## A computational survey of mean nearest-neighbour distance and Fermi velocity in crystals of space group P-6m2

For 8 crystals of space group P-6m2, the mean nearest-neighbour distance and Fermi velocity given below were computed with Quantum ESPRESSO at the RPBE level.

```
crystal	mean nearest-neighbour distance (Å)	mean Fermi velocity (×10⁵ m/s)
Pt3Ir	2.7803	2.91
TaNbP2	2.5531	3.33
IrMo3	2.7667	3.92
Cd2BiCl	2.9791	4.60
IrRu3	2.6717	5.70
VWN2	2.1369	4.11
WMoN2	2.1862	5.93
TaNbC2	2.2811	3.37
```

Among the crystals considered, Cd2BiCl has the largest mean nearest-neighbour distance (2.9791 Å), while VWN2 has the smallest (2.1369 Å). The present results reveal no clear association between Fermi velocity and mean nearest-neighbour distance.